Gap between filled and empty levels and maximum atomic spin moment in point defects in crystals that contain aluminium

The table below lists 9 point defects in crystals that contain aluminium. For each crystal it gives the gap between filled and empty levels and maximum atomic spin moment. All values were calculated with r2SCAN in the unnamed plane-wave code.

```
crystal,crystal structure,defect,gap between filled and empty levels (eV),max. spin moment of an atom (μB)
K2Al2Sb2O7,P-3m1,"Si-doped, cell of 26 atoms",2.05,0.09
Al4Bi2O9,Pbam,"Ti-doped, cell of 30 atoms",1.03,0.64
Sc4AlInN6,C2/m,"F interstitial, cell of 49 atoms",0.77,0.53
AlN,zinc blende,"Al vacancy, cell of 53 atoms",0.30,0.48
ZnAl6SiN8,Pm,"Al interstitial, cell of 33 atoms",0.20,0.05
GaAlP2,R3m,"Al-on-P antisite (next to 3 Ga and 1 P), cell of 28 atoms",0.05,0.14
AlIn3P4,P-43m,"In-on-P antisite, cell of 32 atoms",0.00,0.14
GaAlN2,P3m1,"C-doped, cell of 48 atoms",0.00,0.38
Al2Ru,Fddd,25% Mn,0.00,2.09
```

Which crystal has the largest maximum atomic spin moment? The answer is Al2Ru with 25% Mn, with 2.09 μB. The smallest maximum atomic spin moment is found for the Al interstitial in ZnAl6SiN8, with 0.05 μB. Sorting the crystals by maximum atomic spin moment does not sort them by gap between filled and empty levels. No clear link between the two appears here.